This table summarizes calculated values of maximum zone-centre phonon frequency without LO shift, density and minimum optical phonon frequency for 15 crystals of space group P-3m1 that contain tungsten. Each value comes from PET-OMat-S, as implemented in UPET 0.3.1.

| crystal | max. phonon at Γ, no LO shift (cm⁻¹) | density (g/cm³) | min. optical phonon at Γ (cm⁻¹) |
|---|---|---|---|
| ZrWMo2N4 | 792 | 10.229 | 97.18 |
| ZrW2N3 | 560 | 12.751 | 81.11 |
| W2Mo | 225 | 15.995 | 159.13 |
| Zr3Al2W3C4 | 663 | 9.192 | 49.92 |
| W2MoO9 | 981 | 5.924 | -145.19 |
| W5Te8 | 203 | 10.174 | -158.83 |
| HfWN2 | 509 | 14.733 | 114.27 |
| TaW2 | 183 | 18.132 | 143.43 |
| Nb2W | 206 | 11.723 | 133.02 |
| RuW2 | 180 | 16.680 | 88.04 |
| Ti3Al2W3C4 | 672 | 8.846 | 53.99 |
| Ta2W | 154 | 17.294 | 110.78 |
| TaW3N4 | 551 | 15.618 | 76.27 |
| V7WN8 | 683 | 7.567 | 55.20 |
| W3Mo5N8 | 617 | 11.660 | 56.89 |

- In terms of minimum optical phonon frequency, the table spans from W5Te8, at -158.83 cm⁻¹, up to W2Mo, at 159.13 cm⁻¹.
- On the whole, the minimum optical phonon frequency is higher where the density is higher, although the trend is not strict.
- Not every pair follows this pattern. Although RuW2 has a higher density than Nb2W, 16.680 g/cm³ versus 11.723 g/cm³, its minimum optical phonon frequency of 88.04 cm⁻¹ is lower than that of Nb2W, which is 133.02 cm⁻¹.
- Consider ZrWMo2N4 and W5Te8: their densities nearly coincide (10.229 g/cm³ and 10.174 g/cm³), whereas the minimum optical phonon frequency is 97.18 cm⁻¹ for the former and -158.83 cm⁻¹ for the latter.

In the table of phonon frequencies, negative values stand for imaginary frequencies. An imaginary frequency means that the structure is not stable in this form.